None of the values below were measured. The maximum shift of a host atom and outward shift of the neighbours of these 15 point defects in crystals that contain phosphorus were calculated with PET-OMat-S in UPET 0.3.1.

| crystal | crystal structure | defect | max. shift of a host atom (Å) | mean outward shift of neighbours (Å) |
|---|---|---|---|---|
| Cd2Sn2AsP3 | C2 | As vacancy, cell of 31 atoms | 0.4 | -0.02 |
| Al5In2As6P | Cm | P-on-Al antisite (site 1 of 5), cell of 28 atoms | 0.1 | 0.02 |
| AlGa4P5 | Imm2 | Al-on-P antisite (next to 4 Ga), cell of 30 atoms | 0.1 | 0.11 |
| Hg2PBr | R3m | Br vacancy, cell of 27 atoms | 0.6 | 0.38 |
| Al3As2P | P3m1 | P-on-Al antisite (next to 3 As and 1 P), +1.2% biaxial strain in the (0001) plane, cell of 24 atoms | 0.1 | 0.03 |
| B2PN | R3m | B-on-P antisite, cell of 28 atoms | 0.2 | -0.15 |
| Ga4As3P | P-43m | As-on-P antisite, cell of 32 atoms | 0.1 | 0.07 |
| EuRu4P12 | Im-3 | Ru-on-P antisite, cell of 34 atoms | 0.1 | 0.01 |
| MgSiP2 | I-42d | Mg vacancy, cell of 31 atoms | 0.2 | -0.18 |
| Ga2AsP | C2 | P vacancy (site 1 of 3), cell of 35 atoms | 0.2 | -0.13 |
| GaAlP2 | Cm | Al vacancy (site 3 of 3), cell of 35 atoms | 0.1 | -0.07 |
| Al2GaInP4 | P3m1 | P vacancy (next to 3 Al and 1 Ga), cell of 31 atoms | 0.3 | -0.08 |
| RuP2 | Pnnm | Ru-on-P antisite, cell of 24 atoms | 0.2 | 0.08 |
| ZnGeP2 | P-4m2 | Zn-on-Ge antisite, cell of 32 atoms | 0.0 | 0.01 |
| BP | zinc blende | P-on-B antisite, cell of 54 atoms | 0.2 | 0.20 |

The Br vacancy in Hg2PBr tops the list for outward shift of the neighbours with 0.38 Å, while the Mg vacancy in MgSiP2 comes last with -0.18 Å. No clear pattern links maximum shift of a host atom and outward shift of the neighbours among these crystals.